**Calculated transverse speed of sound, band gap, net spin moment per atom and longitudinal speed of sound for a set of crystals that contain oxygen**

Using PBE within the unnamed code, we calculated the transverse speed of sound, band gap, net spin moment per atom and longitudinal speed of sound of 9 crystals that contain oxygen. The results are collected in the table.

<table>
<tr><th>crystal</th><th>structure</th><th>transverse speed of sound (km/s)</th><th>band gap (eV)</th><th>net moment per atom (μB)</th><th>longitudinal speed of sound (km/s)</th></tr>
<tr><td>Ti3VO8</td><td>Cm</td><td>3.9</td><td>0.00</td><td>0.1</td><td>8.16</td></tr>
<tr><td>Sr2HfRuO6</td><td>C2/m</td><td>3.0</td><td>0.00</td><td>0.2</td><td>5.95</td></tr>
<tr><td>Ba3V2O7</td><td>I4/mmm</td><td>3.1</td><td>0.00</td><td>0.2</td><td>5.56</td></tr>
<tr><td>VO2</td><td>rutile</td><td>5.0</td><td>0.00</td><td>0.3</td><td>9.10</td></tr>
<tr><td>ZnCuO2</td><td>P3m1</td><td>2.4</td><td>0.00</td><td>0.1</td><td>5.54</td></tr>
<tr><td>NbCrO4</td><td>Cmmm</td><td>4.4</td><td>0.00</td><td>0.5</td><td>8.07</td></tr>
<tr><td>NiSbO3</td><td>R3</td><td>2.9</td><td>0.86</td><td>0.0</td><td>5.86</td></tr>
<tr><td>RbKNiO2</td><td>Cmcm</td><td>2.0</td><td>1.01</td><td>0.4</td><td>3.63</td></tr>
<tr><td>MnCO3</td><td>R-3c</td><td>3.4</td><td>2.43</td><td>0.0</td><td>6.46</td></tr>
</table>

Of all entries, VO2 shows the highest longitudinal speed of sound, 9.10 km/s, whereas the longitudinal speed of sound of RbKNiO2, 3.63 km/s, is the lowest. In general, the transverse speed of sound is higher where the longitudinal speed of sound is higher, although the relation is not strict. A counterexample is given by Ti3VO8 and NbCrO4. With a longitudinal speed of sound of 8.16 km/s, Ti3VO8 exceeds NbCrO4 (8.07 km/s) in this respect, but its transverse speed of sound, 3.9 km/s, is lower than the 4.4 km/s found for NbCrO4. Crystals that contain vanadium, 3 in number, show a mean longitudinal speed of sound of 7.61 km/s, whereas the others show a mean of 5.92 km/s. Band gaps calculated with PBE are usually smaller than the measured values.